We calculated the density, bulk modulus, shear modulus and mean nearest-neighbour distance of 15 crystals of four elements. The method was PET-OMat-S, and the runs were done in UPET.

```
crystal      structure  density (g/cm³)  bulk modulus (GPa)  shear modulus (GPa)  mean nearest-neighbour distance (Å)
Nb2V3WC3            R3             8.37                 224                97.35                                2.081
ZrHfV2N4          Cmmm             8.34                 240               134.93                                2.185
TaNbWC3           P3m1            12.37                 326               163.52                                2.209
Zr2NbCN2          I4mm             7.25                 245               144.87                                2.248
RbKCo2F6         Fm-3m             4.13                  68                33.22                                2.248
TaCu3Te2S2        Cmm2             6.00                  34                21.61                                2.411
ZrPt4MoSi6          Pm            10.02                 159                72.28                                2.472
CoNi2PdPt           Pc            12.27                 196                85.60                                2.554
CoNiPdRu          Pmmm            10.52                 189                86.46                                2.578
Ga3InSb2As2       Amm2             5.24                  48                28.00                                2.591
In8Sb3As4N        P3m1             5.45                  43                13.08                                2.640
In6SbAs2P3          Cm             5.93                  45                18.92                                2.657
Mg3CdTe3Se      P4/mmm             5.16                  52                30.46                                2.961
MgHfTlAg         F-43m            10.21                  75                20.96                                3.007
Ca2SnPI3        P4/mmm             4.19                  32                16.66                                3.094
```

Now compare the shear modulus with the mean nearest-neighbour distance. Crystals whose shear modulus is higher mostly have a smaller mean nearest-neighbour distance. This is a tendency, not a strict rule. Not every pair follows this. For CoNiPdRu, the shear modulus is 86.46 GPa, above the 33.22 GPa of RbKCo2F6. But the mean nearest-neighbour distance of CoNiPdRu is 2.578 Å, which is larger than the 2.248 Å of RbKCo2F6.